**Point defects in crystals that contain oxygen: maximum atomic spin moment and maximum gap near the Fermi level**

Here we give the maximum atomic spin moment and maximum gap near the Fermi level of 12 point defects in crystals that contain oxygen. The values come from AM05 calculations in SIESTA 5.4.2. The crystal structures were relaxed beforehand with r2SCAN.

<table>
<tr><th>crystal</th><th>crystal structure</th><th>defect</th><th>max. spin moment of an atom (μB)</th><th>max. gap near the Fermi level (eV)</th></tr>
<tr><td>FeBO3</td><td>R-3c</td><td>Mn-doped, cell of 40 atoms</td><td>3.796</td><td>0.2</td></tr>
<tr><td>WMoO6</td><td>P4cc</td><td>N-doped, cell of 32 atoms</td><td>0.622</td><td>0.3</td></tr>
<tr><td>SnSiO4</td><td>C222_1</td><td>Sb-doped, cell of 24 atoms</td><td>0.335</td><td>1.4</td></tr>
<tr><td>Ba6Ni5O15</td><td>R32</td><td>Ag-doped, cell of 26 atoms</td><td>1.734</td><td>0.4</td></tr>
<tr><td>Mg3In2SiO8</td><td>Cm</td><td>In vacancy (site 1 of 2), cell of 27 atoms</td><td>0.632</td><td>2.3</td></tr>
<tr><td>Ti2GaCuO6</td><td>R3</td><td>Mn-doped, cell of 40 atoms</td><td>4.261</td><td>1.0</td></tr>
<tr><td>ZnAlGaO4</td><td>Imma</td><td>Li-doped, cell of 28 atoms</td><td>0.136</td><td>3.6</td></tr>
<tr><td>CsClO3</td><td>P2_1/m</td><td>25% Se</td><td>0.247</td><td>4.7</td></tr>
<tr><td>TiVO3</td><td>R3c</td><td>Mn-doped, cell of 40 atoms</td><td>4.192</td><td>0.3</td></tr>
<tr><td>Sr2NbAlO6</td><td>Fm-3m</td><td>Zn-doped, cell of 40 atoms</td><td>0.139</td><td>2.8</td></tr>
<tr><td>K3NbO8</td><td>I-42m</td><td>K vacancy (12-fold site), cell of 23 atoms</td><td>0.120</td><td>2.5</td></tr>
<tr><td>ZnCdO2</td><td>P3m1</td><td>Cd vacancy, cell of 35 atoms</td><td>0.341</td><td>0.3</td></tr>
</table>

In most cases, a crystal with a larger maximum gap near the Fermi level has a smaller maximum atomic spin moment. This is a tendency, not a law. Among the departures from this tendency is Mn-doped Ti2GaCuO6. Its maximum gap near the Fermi level of 1.0 eV exceeds the 0.3 eV of N-doped WMoO6, whereas its maximum atomic spin moment (4.261 μB) is larger than the 0.622 μB found for N-doped WMoO6. A further case does not fit either. For CsClO3 with 25% Se the maximum gap near the Fermi level is 4.7 eV, and for the K vacancy in K3NbO8 it is 2.5 eV. The maximum gap near the Fermi level of CsClO3 with 25% Se is therefore larger. Its maximum atomic spin moment, however, is larger: 0.247 μB for CsClO3 with 25% Se and 0.120 μB for the K vacancy in K3NbO8. The maximum atomic spin moment is largest for Mn-doped Ti2GaCuO6 (4.261 μB) and smallest for the K vacancy in K3NbO8 (0.120 μB).